### Formation energy and mean nearest-neighbour distance of crystals that contain indium, calculated values

Calculated values of the formation energy and mean nearest-neighbour distance are reported here for 14 crystals that contain indium. All calculations used LDA as implemented in Quantum ESPRESSO.

| crystal | structure | formation energy (eV/atom) | mean nearest-neighbour distance (Å) |
|---|---|---|---|
| InAg2Sb | Pmm2 | 0.1081 | 2.8614 |
| In3Ag2Au | Amm2 | -0.0326 | 2.8410 |
| Ti2In | I4/mmm | -0.1938 | 2.8209 |
| GaInSe2 | P4/mmm | -0.4035 | 2.7875 |
| In4SbAs2P | R3m | -0.1433 | 2.6006 |
| InCoCuPd | F-43m | 0.0041 | 2.5920 |
| In2HgSe4 | I-4 | -0.4228 | 2.5895 |
| Ga5InSbAs5 | P3m1 | -0.2211 | 2.4607 |
| InN | WC type | 0.3445 | 2.3330 |
| Y3In5N8 | Cmm2 | -0.8117 | 2.3067 |
| Ga3InN4 | Cmmm | -0.2362 | 2.1143 |
| Al2In2PN3 | Pmm2 | -0.6341 | 2.0295 |
| InCuO2 | P6_3/mmc | -1.3739 | 1.8893 |
| ScInCu2O4 | P-3m1 | -2.0115 | 1.8759 |

Formation energy and mean nearest-neighbour distance broadly go together in this set, with a higher formation energy usually matched by a larger mean nearest-neighbour distance. InN and Ti2In run against this tendency. The formation energy of InN is higher (0.3445 eV/atom against -0.1938 eV/atom), yet its mean nearest-neighbour distance is smaller (2.3330 Å against 2.8209 Å).